This brief records the maximum atomic spin moment and gap between filled and empty levels calculated for 11 carbon-doped crystals. All values came from r2SCAN calculations run in VASP. Before these calculations, the structures were relaxed with PBEsol.

```
crystal   crystal structure                     defect  max. spin moment of an atom (μB)  gap between filled and empty levels (eV)
Al2GaN3              I4/mmm  C-doped, cell of 30 atoms                             0.195                                     0.000
Ge2SnN4                Imma  C-doped, cell of 28 atoms                             0.294                                     0.000
InAlN2                  R3m  C-doped, cell of 28 atoms                             0.246                                     0.000
GaAlN2                 P3m1  C-doped, cell of 36 atoms                             0.260                                     0.000
Y2ScAlN4                R3m  C-doped, cell of 32 atoms                             0.309                                     0.309
HfO2               P4_2/mnm  C-doped, cell of 24 atoms                             0.742                                     0.558
Ge3N4                P6_3/m  C-doped, cell of 28 atoms                             0.419                                     1.277
Si2GeN4              P2_1/m  C-doped, cell of 28 atoms                             0.399                                     1.294
Si3N4                 I-43d  C-doped, cell of 28 atoms                             0.384                                     1.658
Si5GeN8                 I-4  C-doped, cell of 28 atoms                             0.396                                     1.682
LiH2N                   I-4  C-doped, cell of 32 atoms                             0.417                                     2.356
```

Where the gap between filled and empty levels was larger, the maximum atomic spin moment was usually larger too. C-doped Si5GeN8 (gap between filled and empty levels 1.682 eV, maximum atomic spin moment 0.396 μB) and C-doped HfO2 (gap between filled and empty levels 0.558 eV, maximum atomic spin moment 0.742 μB) did not fit: the crystal with the larger gap between filled and empty levels had the smaller maximum atomic spin moment. The mean gap between filled and empty levels was 0.077 eV for the 4 crystals that contain aluminium and 1.261 eV for all other entries.